Crystals of space group R3: band gaps

We calculated the band gaps of 11 crystals of space group R3 with LDA, using PySCF. The results are listed below. All structures had been relaxed beforehand with PBEsol. The mean atomic mass was obtained from the formula and is not an output of the runs.

```
crystal,mean atomic mass (u),band gap (eV)
Al5BN6,19,4.57
ScAlGa2O6,31,3.59
YAlGa2O6,35,3.14
Al2GaInO6,33,2.97
AlGa2InO6,38,2.52
Zr3Ge3N8,43,2.23
Au6AsPS6,106,1.28
Ge3Sn3N8,49,0.82
InAu4Sb,171,0.00
InAu4Sn,170,0.00
InAu4Bi,185,0.00
```

The 5 crystals that contain aluminium have a mean band gap of 3.36 eV, the others a mean of 0.72 eV. There is a tendency for the mean atomic mass to be lower when the band gap is larger. YAlGa2O6 and Al2GaInO6 go against this tendency. YAlGa2O6 has the larger band gap (3.14 eV against 2.97 eV), yet its mean atomic mass is higher: 35 u against 33 u.